Computed density and volume per atom of crystals of space group Pm that contain oxygen

Calculated values of density and volume per atom follow for 12 crystals of space group Pm that contain oxygen. Method: PET-OMAD-S. Program: UPET. Unlike the other columns, mean atomic mass is not a calculated value. It is set by the formula.

```json
[
  {"crystal": "TaNbBi2O8", "density (g/cm³)": 8.157, "mean atomic mass (u)": 68, "volume per atom (Å³)": 13.91},
  {"crystal": "Li6WSiO8", "density (g/cm³)": 3.764, "mean atomic mass (u)": 24, "volume per atom (Å³)": 10.52},
  {"crystal": "Al3GaO6", "density (g/cm³)": 4.323, "mean atomic mass (u)": 25, "volume per atom (Å³)": 9.47},
  {"crystal": "Li6MoSiO8", "density (g/cm³)": 2.901, "mean atomic mass (u)": 18, "volume per atom (Å³)": 10.50},
  {"crystal": "TaNb2AsO10", "density (g/cm³)": 5.353, "mean atomic mass (u)": 43, "volume per atom (Å³)": 13.33},
  {"crystal": "KNbO3", "density (g/cm³)": 4.643, "mean atomic mass (u)": 36, "volume per atom (Å³)": 12.88},
  {"crystal": "Co2Sb2SO", "density (g/cm³)": 7.480, "mean atomic mass (u)": 68, "volume per atom (Å³)": 15.15},
  {"crystal": "Li6CrSiO8", "density (g/cm³)": 2.535, "mean atomic mass (u)": 16, "volume per atom (Å³)": 10.22},
  {"crystal": "Ta2NbBiO10", "density (g/cm³)": 6.742, "mean atomic mass (u)": 59, "volume per atom (Å³)": 14.49},
  {"crystal": "HfSi2GeO8", "density (g/cm³)": 6.453, "mean atomic mass (u)": 36, "volume per atom (Å³)": 9.33},
  {"crystal": "TaVO5", "density (g/cm³)": 5.984, "mean atomic mass (u)": 45, "volume per atom (Å³)": 12.36},
  {"crystal": "Nb2BiSbO10", "density (g/cm³)": 5.705, "mean atomic mass (u)": 48, "volume per atom (Å³)": 14.07}
]
```

Sorting by volume per atom roughly sorts by mean atomic mass too. A larger volume per atom mostly means a higher mean atomic mass. The trend fails for Li6MoSiO8 and HfSi2GeO8. Of the two, Li6MoSiO8 has the larger volume per atom, at 10.50 Å³ against 9.33 Å³. Yet its mean atomic mass of 18 u is lower than the 36 u of HfSi2GeO8. The volume per atom of Co2Sb2SO is the largest in the set (15.15 Å³). The volume per atom of HfSi2GeO8 is the smallest (9.33 Å³). The series Li6CrSiO8 10.22 Å³, Li6MoSiO8 10.50 Å³, Li6WSiO8 10.52 Å³ replaces one element by the next one down its group. Each step raises the volume per atom.